Values of minimum direct gaps in crystals that contain indium

This entry gives the calculated minimum direct gaps for 8 crystals that contain indium, obtained with WC in GPAW 26.7.0. The geometries rest on a prior relaxation with PBEsol, a different method from the one used for the values. Unlike the other columns, the mean atomic mass follows directly from the formula, not from the calculations. Whether all of these crystals can be made does not follow from such calculations. Some exist only on paper.

```
crystal            mean atomic mass (u)  minimum direct gap (eV)
Al3InN4 (Pm-3m)                    31.5                     3.27
MgGa3InCdO8 (R3m)                  42.0                     1.92
GaInO3 (R32)                       46.5                     1.79
Al3InSbAs3 (Cm)                    67.8                     0.84
Ga2InAs2P (I-4m2)                  72.5                     0.36
GaInHgS4 (Aem2)                    73.3                     0.79
InS (Pnnm)                         73.4                     1.44
GaInHgSe4 (Aem2)                  100.1                     0.29
```

In most pairs of crystals, the one with the larger minimum direct gap has the lower mean atomic mass. Compared with Ga2InAs2P, InS has a larger minimum direct gap (1.44 eV against 0.36 eV) and still a mean atomic mass that is higher (73.4 u against 72.5 u). Al3InN4 shows the largest minimum direct gap in the table, at 3.27 eV, while GaInHgSe4 shows the smallest minimum direct gap, at 0.29 eV.